Distance to the site's neighbours and substitution energy of point defects in crystals that contain sulfur

This memo covers 19 point defects in crystals that contain sulfur. For each one the table gives the distance to the site's neighbours and substitution energy, calculated with r2SCAN+D3(BJ) in the unnamed plane-wave code.

| crystal | crystal structure | defect | mean distance to neighbours (Å) | substitution energy (eV) |
|---|---|---|---|---|
| Sb2AsS2 | C2/m | C-doped, cell of 30 atoms | 2.0720 | 3.2 |
| GeS2 | P4_2/nmc | Si-doped, cell of 24 atoms | 2.1518 | −1.0 |
| Cu2ZnSnS4 | I-4 | O-doped, cell of 32 atoms | 2.2407 | −0.4 |
| ZnIn2S4 | P6_3mc | Cu-doped, cell of 42 atoms | 2.3143 | 2.0 |
| W3MoS8 | P-6m2 | V-doped, cell of 48 atoms | 2.3442 | 0.0 |
| Ta2W2TeS7 | P3m1 | P-doped, cell of 36 atoms | 2.4442 | 2.3 |
| ZnCu2SiS4 | Pmn2_1 | Ga-doped, cell of 32 atoms | 2.4513 | 1.7 |
| HgS | zinc blende | Ag-doped, cell of 54 atoms | 2.4973 | 0.8 |
| NbS3 | P-1 | Mo-doped, cell of 32 atoms | 2.5066 | 2.0 |
| Pt4Te7S | P3m1 | Se-doped, cell of 36 atoms | 2.5558 | 0.1 |
| Ta2Se3S | P3m1 | As-doped, cell of 24 atoms | 2.5808 | 1.7 |
| SnS2 | CdI2 type | Li-doped, cell of 27 atoms | 2.6015 | 2.7 |
| NbS2 | P6_3/mmc | Sb-doped, cell of 24 atoms | 2.6167 | 4.5 |
| Al4Se3S | P3m1 | Sn-doped, cell of 32 atoms | 2.6329 | 1.9 |
| HfS3 | P2_1/m | Zr-doped, cell of 48 atoms | 2.6351 | −0.2 |
| Mo4Te3S5 | P3m1 | V-doped, cell of 48 atoms | 2.6623 | 0.0 |
| HfS2 | CdI2 type | Cl-doped, cell of 27 atoms | 2.6782 | 0.0 |
| TiSnSeS3 | P3m1 | In-doped, cell of 36 atoms | 2.6933 | 3.1 |
| Bi2Te2S | R-3m | Si-doped, cell of 35 atoms | 2.9719 | 1.5 |

Comparing distance to the site's neighbours with substitution energy across these crystals gives no recognisable trend. No crystal in the table exceeds Sb-doped NbS2 in substitution energy (4.5 eV), and none falls below Si-doped GeS2 (−1.0 eV).